We calculated the mean nearest-neighbour distance and formation energy of 8 crystals of three elements with LDA, using SIESTA. The results are shown in the table below. The column with the mean atomic mass is different from the others, because it depends only on the formula and not on any calculation.

```
crystal            mean nearest-neighbour distance (Å)  mean atomic mass (u)  formation energy (eV/atom)
Ca4Mg7Zn (Amm2)                                 3.0778                 32.99                      -0.139
NbBiSe4 (Pmn2_1)                                2.6052                102.96                      -0.519
LiCo2Si (Heusler)                               2.3189                 38.22                      -0.527
TaNbC2 (R-3m)                                   2.2050                 74.47                      -0.698
Ta3NbC4 (Pmmm)                                  2.2036                 85.47                      -0.721
Ti3TaSe8 (P-3m1)                                2.5374                 79.69                      -1.115
SnPbO2 (P2_1/m)                                 2.2213                 89.48                      -1.418
Ti3AlN4 (Pm-3m)                                 2.0792                 28.33                      -2.166
```

The crystal with the largest mean nearest-neighbour distance is Ca4Mg7Zn (3.0778 Å), and the one with the smallest mean nearest-neighbour distance is Ti3AlN4 (2.0792 Å). Comparing any two crystals in the table, the one with the higher formation energy will usually have the larger mean nearest-neighbour distance too. This is a general pattern rather than a rule without exceptions. TaNbC2 does not follow this pattern. Its formation energy of -0.698 eV/atom is higher than the -1.115 eV/atom of Ti3TaSe8, yet its mean nearest-neighbour distance, 2.2050 Å, is smaller than that of Ti3TaSe8 (2.5374 Å). Let us look at one more case that does not follow the pattern. For Ta3NbC4 the formation energy is -0.721 eV/atom and for SnPbO2 it is -1.418 eV/atom, so Ta3NbC4 has the higher formation energy. Even so, its mean nearest-neighbour distance of 2.2036 Å is smaller than the value of 2.2213 Å for SnPbO2.